**Band gaps of crystals that contain arsenic**

The band gaps of 6 crystals that contain arsenic were calculated with PBEsol+D3(BJ)+SOC, using GPAW 26.7.0, and are collected in the table. Geometries were taken from a prior relaxation with r2SCAN. The mean atomic mass requires no calculation, since it is fixed by the chemical formula.

| crystal | structure | band gap (eV) | mean atomic mass (u) |
|---|---|---|---|
| CsZnAs | P-6m2 | 0.163 | 91 |
| Cs2Ca2SbAs | P4mm | 1.318 | 90 |
| Cs4Ca4SbAs2P | I4mm | 1.427 | 83 |
| Cs2Ca2AsP | P4mm | 1.504 | 75 |
| Ca2AsI | P3m1 | 1.793 | 70 |
| Al5GaAs2P4 | Cm | 1.454 | 40 |

The band gap ranges from 0.163 eV for CsZnAs to 1.793 eV for Ca2AsI. The data show a tendency for the mean atomic mass to be lower in crystals whose band gap is larger. The tendency does not hold for Cs2Ca2AsP relative to Al5GaAs2P4: with 1.504 eV against 1.454 eV, Cs2Ca2AsP has the larger band gap, but its mean atomic mass of 75 u is higher than that of Al5GaAs2P4, 40 u. For Cs4Ca4SbAs2P and Al5GaAs2P4, the band gap is almost the same (1.427 eV versus 1.454 eV), whereas the mean atomic mass differs distinctly (83 u versus 40 u).